# Table of mean nearest-neighbour distance, density and formation energy for crystals of two elements

Here we collect the mean nearest-neighbour distance, density and formation energy of 18 crystals of two elements. The values come from calculations with SevenNet-l3i5, run in SevenNet. Unlike the other columns, the mean atomic mass is not computed. It is fixed by the formula.

| crystal | structure | mean atomic mass (u) | mean nearest-neighbour distance (Å) | density (g/cm³) | formation energy (eV/atom) |
|---|---|---|---|---|---|
| NbRe3 | Cmmm | 162.88 | 2.6618 | 17.28 | -0.049 |
| W2Mo | C2/m | 154.54 | 2.7443 | 15.94 | -0.033 |
| Ni2Ir3 | C2/m | 138.81 | 2.5961 | 17.54 | 0.033 |
| W2N | I4_1/amd | 127.23 | 2.0720 | 17.22 | -0.062 |
| PtAs2 | Pa-3 | 114.97 | 2.4776 | 10.27 | -0.531 |
| NaTl | Fd-3m | 113.69 | 3.3262 | 6.66 | -0.131 |
| LiAu | CsCl type | 101.95 | 2.7173 | 10.96 | -0.544 |
| AlIn3 | P-6m2 | 92.86 | 3.1497 | 6.17 | 0.096 |
| Cu2Te | Cmcm | 84.90 | 2.5149 | 6.63 | 0.086 |
| YSe | rock salt | 83.94 | 2.8923 | 5.76 | -1.765 |
| V3Rh5 | Amm2 | 83.42 | 2.6172 | 9.99 | -0.385 |
| NiPd | CsCl type | 82.56 | 2.5944 | 10.20 | 0.067 |
| Ni3Pd | P6_3/mmc | 70.62 | 2.5238 | 9.68 | 0.001 |
| Mn3Ga | I4/mmm | 58.63 | 2.5777 | 8.01 | -0.019 |
| FeNi3 | Fm-3m | 57.98 | 2.4354 | 8.66 | 0.000 |
| CuS2 | Pa-3 | 42.56 | 2.1753 | 4.34 | -0.109 |
| NiP2 | C2/c | 40.21 | 2.2031 | 4.51 | -0.392 |
| Si5C | Cmc2_1 | 25.41 | 2.0734 | 2.34 | 0.257 |

Knowing the formation energy of a crystal here says little about its mean nearest-neighbour distance. The formation energy is highest for Si5C, at 0.257 eV/atom. It is lowest for YSe, at -1.765 eV/atom.